Crystals with the Heusler structure, with calculated Fermi velocity, formation energy and density of states near the Fermi level

The table below lists Fermi velocity, formation energy and density of states near the Fermi level for 8 crystals with the Heusler structure, calculated with PBEsol in GPAW 26.7.0.

```
crystal  mean Fermi velocity (×10⁵ m/s)  formation energy (eV/atom)  DOS within 0.2 eV of the Fermi level (states/eV per atom)
Li2MgTl                            10.1                       −0.23                                                      0.306
HfNi2Sb                             6.4                       −0.43                                                      0.351
NiCu2Bi                             6.0                        0.29                                                      0.371
LiIn2Ru                             6.5                       −0.17                                                      0.491
TiNi2Sb                             4.0                       −0.40                                                      0.547
GaFe2Au                             3.2                        0.10                                                      0.924
GaPt2Re                             2.9                        0.18                                                      1.141
Zr2ZnPd                             2.7                       −0.38                                                      1.383
```

- As a tendency, the crystals whose Fermi velocity is higher show a lower density of states near the Fermi level.
- An exception is found in LiIn2Ru and HfNi2Sb: the Fermi velocity of LiIn2Ru is higher (6.5 ×10⁵ m/s against 6.4 ×10⁵ m/s), but its density of states near the Fermi level of 0.491 states/eV per atom is higher than the 0.351 states/eV per atom of HfNi2Sb.
- The Fermi velocity ranges from 2.7 ×10⁵ m/s for Zr2ZnPd to 10.1 ×10⁵ m/s for Li2MgTl.